**Crystals of two elements: computed Fermi velocity and density of states near the Fermi level**

Below are the Fermi velocity and density of states near the Fermi level of 7 crystals of two elements. These were computed, not measured. We used LDA as run in Elk. We did not relax the structures here. That had been done earlier with r2SCAN. Unlike the other columns, the mean atomic mass was not computed. It was derived from the formula.

```
crystal,mean Fermi velocity (×10⁵ m/s),mean atomic mass (u),DOS within 0.2 eV of the Fermi level (states/eV per atom)
Ti2N (CdI2 type),2.04,36.6,1.10
GaSe (zinc blende),4.04,74.3,0.78
Ca3Al (Fm-3m),3.93,36.8,0.74
Ta3Cu (Cu3Au type),3.73,151.6,1.15
GaSe (I4/mmm),4.00,74.3,0.22
CoAu3 (Cu3Au type),1.67,162.5,1.90
ZrHf (WC type),3.14,134.9,1.01
```

Density of states near the Fermi level and Fermi velocity tended to move in opposite directions. A higher density of states near the Fermi level usually came with a lower Fermi velocity. An exception appeared with GaSe (zinc blende). Its density of states near the Fermi level of 0.78 states/eV per atom exceeded the 0.74 states/eV per atom of Ca3Al. Its Fermi velocity of 4.04 ×10⁵ m/s was nonetheless higher than that of Ca3Al, which was 3.93 ×10⁵ m/s. Of all the crystals, CoAu3 reached the highest density of states near the Fermi level: 1.90 states/eV per atom. GaSe (I4/mmm) had the lowest density of states near the Fermi level: 0.22 states/eV per atom.